Maximum atomic spin moments of crystals of space group C2/m

We use VASP 6.6.1 with RPBE to calculate the maximum atomic spin moments of 9 crystals of space group C2/m. The table shows the results. For the geometry, we rely on a prior relaxation with PBE. The mean atomic mass does not come from the calculations. It follows directly from the chemical formula.

| crystal | mean atomic mass (u) | max. spin moment of an atom (μB) |
|---|---|---|
| Sr2ZrRuO6 | 46.4 | 1.413 |
| HfIrMo2O8 | 57.6 | 1.351 |
| MnFe2CoNi2Pt2 | 91.6 | 3.266 |
| HfV2IrO8 | 50.0 | 0.618 |
| VO2 | 27.6 | 1.194 |
| Fe2CoNi3Pt2 | 92.1 | 2.959 |
| Mn3Fe2CoPt2 | 90.7 | 3.362 |
| Mn2Fe2CoNiPt2 | 91.2 | 3.406 |
| MnFeNi4Pt2 | 92.0 | 3.477 |

Crystals with a higher mean atomic mass tend to have a larger maximum atomic spin moment as well. Fe2CoNi3Pt2 does not follow this trend. Its mean atomic mass is higher than that of Mn2Fe2CoNiPt2 (92.1 u against 91.2 u), but its maximum atomic spin moment is smaller (2.959 μB against 3.406 μB). At 3.477 μB, the maximum atomic spin moment of MnFeNi4Pt2 is the largest maximum atomic spin moment in the table. The smallest maximum atomic spin moment belongs to HfV2IrO8, with 0.618 μB. For the maximum atomic spin moment, we find a mean of 3.294 μB among the 5 crystals that contain platinum and a mean of 1.144 μB among the others.